## Calculated band gap and volume per atom, crystals that contain cadmium

The following table holds band gap and volume per atom of 14 crystals that contain cadmium, as computed with r2SCAN in the unnamed plane-wave code. Mean atomic mass needs no calculation. The formula fixes it.

```
crystal              band gap (eV)  mean atomic mass (u)  volume per atom (Å³)
EuCd2Sb2 (P-3m1)              0.00                 124.1                  30.0
CdI2 (CdI2 type)              2.86                 122.1                  38.1
InCd2 (cubic Laves)           0.00                 113.2                  24.2
CdRu2 (cubic Laves)           0.00                 104.8                  16.1
GaCd2 (I4/mmm)                0.00                  98.2                  21.3
ZnCd3Ni (Pm-3m)               0.00                  92.3                  23.5
Cd3C (Cu3Au type)             0.00                  87.3                  17.5
Cd2P (P4/nmm)                 0.00                  85.3                  21.9
CdS (CsCl type)               0.00                  72.2                  19.4
Cd2P3 (P-3m1)                 0.00                  63.5                  22.7
CdO2 (Pn-3m)                  0.00                  48.1                  17.1
CdO2 (Pa-3)                   1.91                  48.1                  12.5
CdO2 (P6/mmm)                 0.00                  48.1                  11.2
Ca3CdF8 (Cmmm)                6.02                  32.1                  13.3
```

We see a general tendency for a higher mean atomic mass to go with a larger volume per atom. CdRu2 and Cd2P3 do not fit the tendency. With the higher mean atomic mass (104.8 u against 63.5 u), CdRu2 still has the smaller volume per atom (16.1 Å³ against 22.7 Å³).